Density of states near the Fermi level, lattice parameter a and shear modulus for a set of crystals with the antifluorite structure

For 11 crystals with the antifluorite structure, the density of states near the Fermi level, lattice parameter a and shear modulus were calculated with PBEsol. The calculations were run in CP2K 2026.2, and the results are collected in the table below. Unlike the other columns, the mean atomic mass comes from the formula alone.

```
crystal  DOS within 0.2 eV of the Fermi level (states/eV per atom)  mean atomic mass (u)  a (Å)  shear modulus (GPa)
Co2P                                                          0.54                  49.6   5.10                  122
Al2Ni                                                         0.43                  37.6   5.65                   56
Rh2As                                                         0.35                  93.6   5.70                   80
Al2Cu                                                         0.28                  39.2   5.75                   59
Zn2Pt                                                         0.29                 108.6   5.89                   18
Ga2Pt                                                         0.39                 111.5   5.94                   27
Al2Au                                                         0.30                  83.6   6.01                   44
Rh2Sb                                                         0.43                 109.2   6.03                   50
Ga2Au                                                         0.31                 112.1   6.09                   24
In2Pt                                                         0.38                 141.6   6.40                   30
In2Au                                                         0.35                 142.2   6.54                   23
```

The shear modulus ranges from 18 GPa for Zn2Pt to 122 GPa for Co2P. Where the mean atomic mass is higher, the shear modulus is mostly lower. The tendency does not hold for In2Pt and Zn2Pt. Of the two, In2Pt has the higher mean atomic mass, at 141.6 u compared with 108.6 u. Its shear modulus, however, is higher: 30 GPa compared with 18 GPa. A mean shear modulus of 25 GPa is found for the 3 crystals that contain platinum. The rest of the table gives a mean of 57 GPa. In the sequence Al2Au 44 GPa, Ga2Au 24 GPa, In2Au 23 GPa, each replacement down the group lowers the shear modulus.